We calculated the formation energy, mean nearest-neighbour distance and density of 11 crystals that contain vanadium with r2SCAN, running the calculations in VASP. The table gathers the results. Note the difference in origin: the mean atomic mass follows from the formula, not from the calculations.

| crystal | structure | formation energy (eV/atom) | mean nearest-neighbour distance (Å) | density (g/cm³) | mean atomic mass (u) |
|---|---|---|---|---|---|
| ZrV2W3Si3 | Amm2 | -0.3363 | 2.52 | 10.22 | 92.10 |
| ScZr5VTe2 | Amm2 | -0.5028 | 2.84 | 6.85 | 89.69 |
| Ta2VCN2 | Pm | -0.9179 | 2.06 | 11.47 | 75.48 |
| Hf2VIrO8 | Cmm2 | -2.7834 | 1.94 | 8.89 | 60.68 |
| TiNbV2Si4 | Pmm2 | -0.3557 | 2.55 | 5.20 | 44.37 |
| NbVN2 | Fdd2 | -1.3276 | 2.11 | 7.30 | 42.97 |
| HfTi2V3N6 | C2/m | -1.5789 | 2.06 | 7.47 | 42.59 |
| TaNbV2O8 | C222 | -2.8603 | 1.98 | 5.72 | 41.98 |
| Ti5VN6 | C2/m | -1.8487 | 2.09 | 5.52 | 31.19 |
| VGaO4 | P2/c | -2.3286 | 1.81 | 5.29 | 30.78 |
| V2O5 | C2/c | -2.4618 | 1.70 | 4.24 | 25.98 |

Of all the crystals listed, ScZr5VTe2 has the largest mean nearest-neighbour distance and V2O5 the smallest mean nearest-neighbour distance, with 2.84 Å and 1.70 Å. A crystal with a larger mean nearest-neighbour distance will, more often than not, also have a higher formation energy. ScZr5VTe2 and ZrV2W3Si3 run against this tendency. ScZr5VTe2 has the larger mean nearest-neighbour distance of the two (2.84 Å and 2.52 Å), while its formation energy is lower (-0.5028 eV/atom and -0.3363 eV/atom).